Effective hole mass and volume per atom in crystals of space group R3 that contain oxygen, computed values

Here you find calculated effective hole mass and volume per atom for 14 crystals of space group R3 that contain oxygen. The method is PBE, and the program is the unnamed code.

```
crystal      hole mass (mₑ)  volume per atom (Å³)
Na2Nb2Se3O3           0.634                 18.61
ScAl2GaO6             1.698                  9.85
HfZnFe2O6             2.054                 11.01
NaLiNbSbO6            5.366                 11.49
KLiNbSbO6             2.253                 12.33
AlGa3O6               1.531                  9.72
LiV2HO6               2.475                  8.99
Na2Nb2S3O3            0.906                 17.09
Mg2GeSnO6             1.921                 10.87
YScAlBiO6             3.450                 12.74
LuAl3O6               2.407                  9.82
LaAl2GaO6             2.135                 10.73
MgZnSn2O6             2.152                 11.81
ZnCdGe2O6             2.253                 11.77
```

In this table, volume per atom and effective hole mass show no clear relation. The volume per atom spans from 8.99 Å³ for LiV2HO6 to 18.61 Å³ for Na2Nb2Se3O3. 3 crystals in the table contain sodium. Their mean volume per atom is 15.73 Å³. For the others, the mean is 10.88 Å³.